Band gaps of crystals of space group R3m that contain selenium

I calculated the band gaps of 7 crystals of space group R3m that contain selenium with SCAN. The program used was VASP 6.6.1. The results are collected in the table. The crystal structures had been relaxed with r2SCAN before these calculations. The mean atomic mass column was not calculated. It comes from the formula of each crystal.

```
crystal      band gap (eV)  mean atomic mass (u)
ZnCd3Te3Se             0.7                   108
Cd2TeSe                0.5                   108
Zn3Cd2Te4Se            0.8                   101
CuSbSe2                0.0                    86
Sn4Se3S5               0.9                    73
Al4CdAs4Se             1.9                    60
K2SeBr3Cl3             2.3                    56
```

Crystals with a larger band gap tend to have a lower mean atomic mass. This is a general trend and not a strict rule. The trend does not hold for ZnCd3Te3Se and CuSbSe2. ZnCd3Te3Se has a band gap of 0.7 eV, while CuSbSe2 has 0.0 eV. However, ZnCd3Te3Se has a mean atomic mass of 108 u, which is higher than the 86 u of CuSbSe2. Of all crystals in the table, K2SeBr3Cl3 has the largest band gap, at 2.3 eV. CuSbSe2 has the smallest band gap, at 0.0 eV.